# Point defects in crystals that contain oxygen, with calculated maximum gap near the Fermi level and maximum atomic spin moment

Calculations with HSE06 in VASP gave the maximum gap near the Fermi level and maximum atomic spin moment of the 13 point defects in crystals that contain oxygen listed here. Before these calculations, all structures had been relaxed using LDA.

```
crystal     crystal structure                                             defect  max. gap near the Fermi level (eV)  max. spin moment of an atom (μB)
Li2MnO3                  C2/m         Li vacancy (site 3 of 3), cell of 35 atoms                                3.36                               2.9
WPbO4                  I4_1/a                 W-on-Pb antisite, cell of 24 atoms                                2.29                               1.7
MgScGaO4                  R3m                         Ti-doped, cell of 28 atoms                                4.34                               0.9
MgTiBi2O6                  R3  Ti-on-Bi antisite (site 2 of 2), cell of 30 atoms                                2.21                               0.6
NbBO4                I4_1/amd                        B vacancy, cell of 35 atoms                                2.38                               0.6
Ba2CaWO6                 I4/m                       Ba vacancy, cell of 29 atoms                                3.28                               0.5
SbPO5                    C2/c                          F-doped, cell of 28 atoms                                2.73                               0.3
InCuO2               P6_3/mmc                                            6.25% N                                1.69                               0.3
TiSi2O6                  C222                                             25% Sb                                2.64                               0.2
AgTcO4                 I4_1/a                       Ag vacancy, cell of 23 atoms                                2.21                               0.2
La2Si3O9               P6_3/m                         Ga-doped, cell of 28 atoms                                5.69                               0.2
Ba3ZrHf2O9             P4/mmm                         Ga-doped, cell of 30 atoms                                4.66                               0.1
CsKO             half-Heusler                        K vacancy, cell of 47 atoms                                2.78                               0.1
```

No clear relation between the maximum atomic spin moment and the maximum gap near the Fermi level appeared in this table.